# Calculated values of outward shift of the neighbours and maximum shift of a host atom across tin vacancies

For 8 tin vacancies, we calculated the outward shift of the neighbours and maximum shift of a host atom with r2SCAN, using the unnamed code, and the results are collected in the table below.

```
crystal     crystal structure                                                                  defect  mean outward shift of neighbours (Å)  max. shift of a host atom (Å)
Si5Ge3Sn6                  Cm                              Sn vacancy (site 6 of 6), cell of 27 atoms                                -0.672                            2.5
Ge7Sn                    Amm2                                            Sn vacancy, cell of 31 atoms                                -0.336                            0.6
SiGe7Sn2                   Cm                    Sn vacancy (next to 3 Ge and 1 Si), cell of 29 atoms                                -0.332                            0.5
GeSnSb2Te5                 Cm                                            Sn vacancy, cell of 35 atoms                                 0.012                            0.4
SiSn              zinc blende                                            Sn vacancy, cell of 31 atoms                                -0.215                            0.2
SnO2                     Pbcn                                            Sn vacancy, cell of 47 atoms                                 0.037                            0.2
Si3SnC4                  P3m1  Sn vacancy, −1.5% biaxial strain in the (0001) plane, cell of 31 atoms                                -0.048                            0.2
Sn                        fcc                                            Sn vacancy, cell of 26 atoms                                -0.009                            0.0
```

The values of the outward shift of the neighbours span from -0.672 Å, found for the Sn vacancy in Si5Ge3Sn6, to 0.037 Å, found for the Sn vacancy in SnO2. As a rule, though not without exceptions, a larger outward shift of the neighbours goes along with a smaller maximum shift of a host atom in this set.

The trend does not hold for the Sn vacancy in GeSnSb2Te5 and the Sn vacancy in SiSn. Although the outward shift of the neighbours of the Sn vacancy in GeSnSb2Te5, 0.012 Å, is larger than that of the Sn vacancy in SiSn, -0.215 Å, its maximum shift of a host atom is larger, at 0.4 Å against 0.2 Å. The Sn vacancy in SnO2 and the Sn vacancy in Sn likewise do not follow the pattern: with an outward shift of the neighbours of 0.037 Å, the Sn vacancy in SnO2 lies above the Sn vacancy in Sn at -0.009 Å, but the maximum shift of a host atom of the Sn vacancy in SnO2, 0.2 Å, is larger than the 0.0 Å found for the Sn vacancy in Sn. The 4 crystals that contain germanium have a mean outward shift of the neighbours of -0.332 Å, while the others average -0.059 Å.